Crystals of space group Imm2 that contain lead, mean nearest-neighbour distance and band gap

Calculated mean nearest-neighbour distance and band gap of 10 crystals of space group Imm2 that contain lead are given below. Method: LDA. Program: VASP.

```
crystal	mean nearest-neighbour distance (Å)	band gap (eV)
MgAg2Pt2Pb	2.780	0.00
Ge9Pb	2.474	0.00
BaSrPb2O6	2.228	0.45
Hg4PbSe5	2.656	0.47
Mg2Pb3SeS4	2.721	0.58
SrCaPb2O6	2.193	0.62
Pb4TeSe3	2.933	0.72
Zn4PbSe5	2.461	0.98
Cd4PbSe5	2.636	1.21
Mg4PbSe5	2.577	1.39
```

Mean nearest-neighbour distance ranges from 2.193 Å for SrCaPb2O6 to 2.933 Å for Pb4TeSe3. Sorting by band gap gives no clear pattern in mean nearest-neighbour distance. The series Zn4PbSe5 2.461 Å, Cd4PbSe5 2.636 Å, Hg4PbSe5 2.656 Å replaces one element by the next below it in its group. The mean nearest-neighbour distance rises at each step.